This table holds mean nearest-neighbour distance and density of states near the Fermi level for 19 crystals of space group P2/m, each obtained from PBE calculations run in CP2K 2026.2.

```json
[
  {"crystal": "HfTi2NbN4", "mean nearest-neighbour distance (Å)": 2.162, "DOS within 0.2 eV of the Fermi level (states/eV per atom)": 0.4},
  {"crystal": "Ta3WN4", "mean nearest-neighbour distance (Å)": 2.215, "DOS within 0.2 eV of the Fermi level (states/eV per atom)": 0.3},
  {"crystal": "Nb2S5", "mean nearest-neighbour distance (Å)": 2.393, "DOS within 0.2 eV of the Fermi level (states/eV per atom)": 0.6},
  {"crystal": "AlCu2Pt", "mean nearest-neighbour distance (Å)": 2.612, "DOS within 0.2 eV of the Fermi level (states/eV per atom)": 0.3},
  {"crystal": "HfVMo2", "mean nearest-neighbour distance (Å)": 2.680, "DOS within 0.2 eV of the Fermi level (states/eV per atom)": 1.1},
  {"crystal": "HfNb3", "mean nearest-neighbour distance (Å)": 2.847, "DOS within 0.2 eV of the Fermi level (states/eV per atom)": 1.4},
  {"crystal": "Al5Cu", "mean nearest-neighbour distance (Å)": 2.731, "DOS within 0.2 eV of the Fermi level (states/eV per atom)": 0.4},
  {"crystal": "AlW3", "mean nearest-neighbour distance (Å)": 2.697, "DOS within 0.2 eV of the Fermi level (states/eV per atom)": 0.6},
  {"crystal": "Ge3Sn", "mean nearest-neighbour distance (Å)": 2.551, "DOS within 0.2 eV of the Fermi level (states/eV per atom)": 0.1},
  {"crystal": "Ti2CoMo", "mean nearest-neighbour distance (Å)": 2.576, "DOS within 0.2 eV of the Fermi level (states/eV per atom)": 1.0},
  {"crystal": "TiNb3", "mean nearest-neighbour distance (Å)": 2.828, "DOS within 0.2 eV of the Fermi level (states/eV per atom)": 1.6},
  {"crystal": "TiNbMo2", "mean nearest-neighbour distance (Å)": 2.741, "DOS within 0.2 eV of the Fermi level (states/eV per atom)": 1.2},
  {"crystal": "Al2CoCu", "mean nearest-neighbour distance (Å)": 2.539, "DOS within 0.2 eV of the Fermi level (states/eV per atom)": 0.6},
  {"crystal": "Ge3C", "mean nearest-neighbour distance (Å)": 2.042, "DOS within 0.2 eV of the Fermi level (states/eV per atom)": 0.2},
  {"crystal": "TiTa2VB4", "mean nearest-neighbour distance (Å)": 2.224, "DOS within 0.2 eV of the Fermi level (states/eV per atom)": 0.3},
  {"crystal": "NbWMo2", "mean nearest-neighbour distance (Å)": 2.762, "DOS within 0.2 eV of the Fermi level (states/eV per atom)": 0.5},
  {"crystal": "TaRe2Mo", "mean nearest-neighbour distance (Å)": 2.713, "DOS within 0.2 eV of the Fermi level (states/eV per atom)": 0.8},
  {"crystal": "HfTiMo2", "mean nearest-neighbour distance (Å)": 2.721, "DOS within 0.2 eV of the Fermi level (states/eV per atom)": 1.1},
  {"crystal": "ZrNb3", "mean nearest-neighbour distance (Å)": 2.855, "DOS within 0.2 eV of the Fermi level (states/eV per atom)": 1.5}
]
```

The density of states near the Fermi level ranges from 0.1 states/eV per atom for Ge3Sn to 1.6 states/eV per atom for TiNb3. A larger mean nearest-neighbour distance tends to go with a higher density of states near the Fermi level in this set. Compare Al5Cu with Ti2CoMo: mean nearest-neighbour distance 2.731 Å and 2.576 Å, density of states near the Fermi level 0.4 states/eV per atom and 1.0 states/eV per atom. Here the larger mean nearest-neighbour distance comes with the lower density of states near the Fermi level. The mean nearest-neighbour distance barely differs between Al5Cu (2.731 Å) and HfTiMo2 (2.721 Å). The density of states near the Fermi level does: 0.4 states/eV per atom against 1.1 states/eV per atom.